**Calculated lattice parameter a and density of crystals with the wurtzite structure**

Calculated values of lattice parameter a and density are reported here for 9 crystals with the wurtzite structure. They were obtained with MACE at the MACE-MPA-0 level. The mean atomic mass requires no calculation, being determined by the composition of each crystal.

```
crystal   a (Å)  density (g/cm³)  mean atomic mass (u)
GaP      3.8946              4.0                  50.3
GaAs     4.0541              5.1                  72.3
MgTe     4.6042              3.7                  76.0
ZnSe     4.0665              5.0                  72.2
CuBr     4.0502              5.0                  71.7
GaN      3.2048              6.0                  41.9
MoN      2.9560              7.6                  55.0
ZnS      3.8518              4.0                  48.7
GaSb     4.3862              5.3                  95.7
```

The lattice parameter a and the mean atomic mass are positively correlated in this set, in that a larger lattice parameter a usually goes together with a higher mean atomic mass. ZnS and MoN provide a counterexample. The lattice parameter a of ZnS is larger (3.8518 Å against 2.9560 Å), but the mean atomic mass of ZnS is lower (48.7 u against 55.0 u). The lattice parameter a rises steadily on going down the group in the series GaN 3.2048 Å, GaP 3.8946 Å, GaAs 4.0541 Å, GaSb 4.3862 Å.